# Calculated band gap, electron affinity and ionisation energy for a set of sheets that contain selenium

Below are 12 sheets that contain selenium with their band gap, electron affinity and ionisation energy. The values were calculated with PBE, using CP2K. These values rest on structures relaxed with PBE+D3(BJ).

\begin{tabular}{lrrrr}
\hline
crystal & form & band gap (eV) & electron affinity (eV) & ionisation energy (eV) \\
\hline
ZrSe3 & single layer & 0.29 & 5.0 & 5.2 \\
VPt2Se6 & 2 layers & 0.21 & 4.8 & 5.0 \\
Ta2GaBiSe8 & single layer & 0.44 & 5.2 & 5.6 \\
PtSe2 & parallel, Se over Pt & 0.70 & 4.4 & 5.0 \\
PtSnSe4 & 2 layers & 0.62 & 4.8 & 5.4 \\
Re3Te2Se2Br & 2 layers & 0.76 & 5.0 & 5.8 \\
Pt2SnSe6 & single layer & 1.08 & 4.3 & 5.4 \\
ZrHfSe4 & single layer & 0.42 & 5.2 & 5.6 \\
MoSe2 & 2 layers & 1.13 & 4.0 & 5.1 \\
Ta2Se5 & single layer & 0.80 & 5.3 & 6.1 \\
HfSn2Se6 & single layer & 0.36 & 5.6 & 5.9 \\
WSe2 & 4 layers & 1.03 & 3.7 & 4.7 \\
\hline
\end{tabular}

HfSn2Se6 has the largest electron affinity in the table (5.6 eV). The smallest electron affinity belongs to WSe2 (3.7 eV). On the whole, the electron affinity is larger where the ionisation energy is higher. Compare Pt2SnSe6 with VPt2Se6: ionisation energy 5.4 eV against 5.0 eV, electron affinity 4.3 eV against 4.8 eV. The ionisation energy of Pt2SnSe6 is higher, and still its electron affinity is smaller.